# Results on density and mean nearest-neighbour distance for crystals of space group Cm

Calculations with LAMMPS at the rigid-ion Morse level have now been completed for 10 crystals of space group Cm, and the table gives their density and mean nearest-neighbour distance. As for the mean atomic mass, it is given by the formula rather than computed.

| crystal | mean atomic mass (u) | density (g/cm³) | mean nearest-neighbour distance (Å) |
|---|---|---|---|
| ZnSnO3 | 46.4 | 6.5 | 1.9654 |
| Mg2Ti3SnO10 | 29.4 | 4.1 | 1.9100 |
| Ti3GeO8 | 28.7 | 4.3 | 1.8910 |
| ZnGeO3 | 37.2 | 5.7 | 1.8252 |
| Zn4Ge3SnO12 | 39.5 | 4.5 | 1.7897 |
| ZnSiO3 | 28.3 | 4.7 | 1.7487 |
| Sc2SiGeO7 | 27.5 | 3.8 | 1.7312 |
| MgZnSi2GeO8 | 26.7 | 4.3 | 1.7074 |
| Al2SiSnO7 | 28.4 | 4.3 | 1.7024 |
| Al4Si2GeSnO14 | 26.3 | 4.1 | 1.6936 |

Where the mean atomic mass is higher, the mean nearest-neighbour distance is usually larger too. For Zn4Ge3SnO12 and Mg2Ti3SnO10, things go the other way: Zn4Ge3SnO12 leads in mean atomic mass with 39.5 u against 29.4 u, but its mean nearest-neighbour distance is smaller, at 1.7897 Å compared with 1.9100 Å. In the series ZnSiO3 1.7487 Å, ZnGeO3 1.8252 Å, ZnSnO3 1.9654 Å, where one element moves down its group, the mean nearest-neighbour distance rises at each step.